The table below lists the mean nearest-neighbour distance, formation energy and density of 16 crystals that contain sulfur, which I calculated with LDA in SIESTA 5.4.2. I derived the mean atomic mass from each formula. It is not an output of the calculations.

| crystal | structure | mean atomic mass (u) | mean nearest-neighbour distance (Å) | formation energy (eV/atom) | density (g/cm³) |
|---|---|---|---|---|---|
| Hg4Te2SeS | P4/mmm | 146.1 | 2.8845 | -0.12 | 10.001 |
| GeS2 | rutile | 45.6 | 2.3740 | -0.18 | 3.861 |
| Pt3ReSe7S | P3m1 | 113.0 | 2.4873 | -0.27 | 9.549 |
| MnAg2SnS4 | I-42m | 64.7 | 2.3509 | -0.36 | 4.937 |
| Sn2Se3S | Cm | 84.4 | 2.6671 | -0.42 | 5.905 |
| GeSnBi2S5 | R3m | 85.5 | 2.7012 | -0.44 | 5.991 |
| In8Te3Se3S2 | Pm | 100.1 | 2.6375 | -0.45 | 5.660 |
| ZnHgS2 | P6_3mc | 82.5 | 2.3736 | -0.51 | 6.244 |
| Cd2PbSeS2 | P3m1 | 95.9 | 2.5865 | -0.52 | 5.729 |
| TlCo2S2 | I4/mmm | 77.3 | 2.3809 | -0.53 | 7.771 |
| Ni3S2 | R32 | 48.0 | 2.1980 | -0.53 | 6.367 |
| ReWSeS3 | P3m1 | 90.9 | 2.4100 | -0.73 | 8.700 |
| TaMoSe2S2 | P3m1 | 83.2 | 2.4636 | -0.99 | 7.314 |
| ZrSnS4 | P-4m2 | 56.4 | 2.5165 | -1.02 | 4.490 |
| VS2 | CdI2 type | 38.4 | 2.3166 | -1.15 | 4.123 |
| NbMo3S8 | P-6m2 | 53.1 | 2.4037 | -1.22 | 5.160 |

Hg4Te2SeS has the largest mean nearest-neighbour distance in the table, at 2.8845 Å, and Ni3S2 the smallest mean nearest-neighbour distance, at 2.1980 Å. Crystals with a higher mean atomic mass tend to have a larger mean nearest-neighbour distance as well, though not in every case. An example against the trend: Pt3ReSe7S has a higher mean atomic mass than Sn2Se3S, 113.0 u compared with 84.4 u, and still a smaller mean nearest-neighbour distance, 2.4873 Å compared with 2.6671 Å.